In the table that follows, 8 crystals that contain selenium are listed together with their minimum direct gaps, as calculated with G0W0@PBE in VASP 6.6.1. Prior to these calculations, the structures had been relaxed with LDA. It should be borne in mind that the mean atomic mass is determined by the chemical formula alone and was not calculated.

```json
[
  {"crystal": "PbSe (rock salt)", "mean atomic mass (u)": 143.1, "minimum direct gap (eV)": 0.486},
  {"crystal": "ZrHfSe4 (P-4m2)", "mean atomic mass (u)": 97.6, "minimum direct gap (eV)": 0.755},
  {"crystal": "InTlSe2 (I4/mcm)", "mean atomic mass (u)": 119.3, "minimum direct gap (eV)": 0.939},
  {"crystal": "ZnCdTeSe (Pmm2)", "mean atomic mass (u)": 96.1, "minimum direct gap (eV)": 1.438},
  {"crystal": "K2Se3 (Cmc2_1)", "mean atomic mass (u)": 63.0, "minimum direct gap (eV)": 1.566},
  {"crystal": "LiAlSe2 (R-3m)", "mean atomic mass (u)": 48.0, "minimum direct gap (eV)": 3.138},
  {"crystal": "BaSe (rock salt)", "mean atomic mass (u)": 108.2, "minimum direct gap (eV)": 3.318},
  {"crystal": "K2Se (antifluorite)", "mean atomic mass (u)": 52.4, "minimum direct gap (eV)": 4.117}
]
```

A tendency is seen for the mean atomic mass to decrease as the minimum direct gap increases: crystals with a larger minimum direct gap mostly show a lower mean atomic mass. An exception is provided by BaSe and ZnCdTeSe. The minimum direct gap is larger for BaSe, at 3.318 eV compared with 1.438 eV, yet the mean atomic mass of BaSe is higher, at 108.2 u compared with 96.1 u. Of all entries, the minimum direct gap of K2Se is the largest, with 4.117 eV. The minimum direct gap of PbSe is the smallest, with 0.486 eV.